For 12 crystals that contain oxygen, the volume per atom and density were calculated with PBE, using VASP 6.6.1, and are collected in the table that follows. It should be kept in mind that the mean atomic mass follows from the formula alone and is not a computed result.

| crystal | structure | volume per atom (Å³) | mean atomic mass (u) | density (g/cm³) |
|---|---|---|---|---|
| CaLi2O2 | P-4m2 | 14.9 | 17 | 1.91 |
| NaAl2O3 | Cm | 15.3 | 21 | 2.26 |
| Mg2O | P-3m1 | 13.7 | 22 | 2.61 |
| Li4Zr3O | P3m1 | 19.9 | 40 | 3.30 |
| KZnWO4 | F-43m | 23.8 | 50 | 3.52 |
| Al2O3 | Immm | 9.2 | 20 | 3.69 |
| La5O | F-43m | 33.4 | 118 | 5.89 |
| Cd3O2 | P-3m1 | 18.9 | 74 | 6.49 |
| Zn5BiO | F-43m | 19.2 | 79 | 6.80 |
| PbO | Pmmn | 23.2 | 112 | 8.00 |
| HfAlO | P4/nmm | 14.2 | 74 | 8.64 |
| GdO | WC type | 15.4 | 87 | 9.36 |

The volume per atom is largest for La5O, which reaches 33.4 Å³, and smallest for Al2O3, which has 9.2 Å³. A higher mean atomic mass is generally accompanied by a larger volume per atom in this table. The tendency does not hold in every case. Compare GdO and KZnWO4: the former has the higher mean atomic mass (87 u against 50 u), but its volume per atom is smaller (15.4 Å³ against 23.8 Å³). The mean volume per atom is 12.9 Å³ among the 3 crystals that contain aluminium and 20.3 Å³ among the rest.